## Energy above the bulk, mean nearest-neighbour distance and minimum direct gap across single layers

This data set contains 12 single layers. For each, VASP with rVV10 provides the calculated energy above the bulk, mean nearest-neighbour distance and minimum direct gap.

| crystal | energy above the bulk (J/m²) | mean nearest-neighbour distance (Å) | minimum direct gap (eV) |
|---|---|---|---|
| HfSe2 | 0.344 | 2.7073 | 1.46 |
| Hf2SeS3 | 0.369 | 2.5859 | 1.02 |
| TiPBr | 0.403 | 2.5217 | 1.34 |
| InSbSe3 | 0.404 | 2.8213 | 1.17 |
| SnBiSbSe4 | 0.418 | 2.9432 | 0.89 |
| TiS3 | 0.419 | 2.2694 | 0.34 |
| MoTe2 | 0.444 | 2.7679 | 1.03 |
| ScSbSe3 | 0.445 | 2.7639 | 1.39 |
| WTe2 | 0.448 | 2.7725 | 1.02 |
| WMoSe4 | 0.458 | 2.5739 | 1.41 |
| WMoTe3S | 0.465 | 2.6016 | 1.13 |
| SbS2 | 0.562 | 2.3263 | 1.57 |

TiS3 shows the smallest minimum direct gap (0.34 eV), while SbS2 shows the largest (1.57 eV). Across these crystals, the mean nearest-neighbour distance and the minimum direct gap do not relate in any obvious pattern.